Point defects in crystals that contain yttrium: change in volume per atom and distance to the site's neighbours

The change in volume per atom and distance to the site's neighbours tabulated here were calculated for 18 point defects in crystals that contain yttrium. The calculations used PBEsol and were run in VASP 6.6.1.

| crystal | crystal structure | defect | change in volume (%) | mean distance to neighbours (Å) |
|---|---|---|---|---|
| LiYCu4 | F-43m | Cd-doped, cell of 24 atoms | 3.138 | 2.604 |
| Y5Si3 | P6_3/mcm | 16.7% Bi | 2.770 | 3.258 |
| YSc4GaN6 | P2/m | 25% Zr | 1.063 | 2.231 |
| YCo5 | P6/mmm | 6.67% Zn | 0.949 | 2.429 |
| Y2TaNbO8 | C2 | Ca-doped, cell of 24 atoms | 0.832 | 2.405 |
| YSc4N5 | R-3m | 6.67% C | 0.771 | 2.286 |
| YCo2Ge2 | I4/mmm | Fe-doped, cell of 25 atoms | 0.144 | 2.295 |
| Y3Al2InN6 | P31m | 5.56% O | 0.096 | 2.193 |
| LaYTa2O8 | C2 | Nb-doped, cell of 24 atoms | −0.015 | 1.898 |
| Y2ScInN4 | I-4m2 | Sn-doped, cell of 32 atoms | −0.025 | 2.321 |
| Y2AsBr3 | P4/mmm | Se-doped, cell of 24 atoms | −0.100 | 2.900 |
| YRu3B2 | P6/mmm | Ti-doped, cell of 36 atoms | −0.635 | 3.129 |
| YScIn2N4 | Pmmm | Hf-doped, cell of 32 atoms | −0.790 | 2.253 |
| YNiBi | I-4m2 | Se-doped, +2% biaxial strain in the (001) plane, cell of 24 atoms | −0.824 | 2.796 |
| YTiSi | P4/nmm | 12.5% V | −0.922 | 2.698 |
| Y4Sb2S3 | P-6m2 | 25% Ge | −1.060 | 2.979 |
| Ba2YRuO6 | Fm-3m | Hf-doped, cell of 40 atoms | −1.608 | 2.096 |
| NaLiY2S4 | C2/m | 25% Hf | −3.980 | 2.577 |

Within this set, knowing the distance to the site's neighbours of a crystal says little about its change in volume per atom. Comparing Cd-doped LiYCu4 with NaLiY2S4 with 25% Hf shows that similar distances to the site's neighbours (2.604 Å, 2.577 Å) can coexist with quite different changes in volume per atom (3.138 %, −3.980 %).